The table below lists the elastic constant C13 and Poisson's ratio of 14 crystals of two elements, as calculated with PBE in SIESTA 5.4.2.

| crystal | structure | C13 (GPa) | Poisson's ratio |
|---|---|---|---|
| WP | WC type | 168 | 0.253 |
| CuIr | WC type | 128 | 0.337 |
| HfN | NiAs type | 116 | 0.252 |
| TiN | NiAs type | 113 | 0.277 |
| ZrH2 | I4/mmm | 109 | 0.394 |
| CdO | rock salt | 104 | 0.319 |
| CaPd5 | P6/mmm | 80 | 0.311 |
| Al3Cu | P-3m1 | 71 | 0.329 |
| CaCu5 | P6/mmm | 65 | 0.301 |
| Ti2Al3 | R-3m | 54 | 0.261 |
| GaN | R-3m | 30 | 0.235 |
| Si3Ge | P3m1 | 27 | 0.209 |
| SiPb3 | P6_3mc | 25 | 0.362 |
| BaLi5 | P6/mmm | 8 | 0.306 |

Within this set of crystals, the elastic constant C13 does not appear to depend on the Poisson's ratio in any systematic way. A similar Poisson's ratio does not guarantee a similar elastic constant C13: CaPd5 and BaLi5, at 0.311 and 0.306, have an elastic constant C13 of 80 GPa and 8 GPa respectively.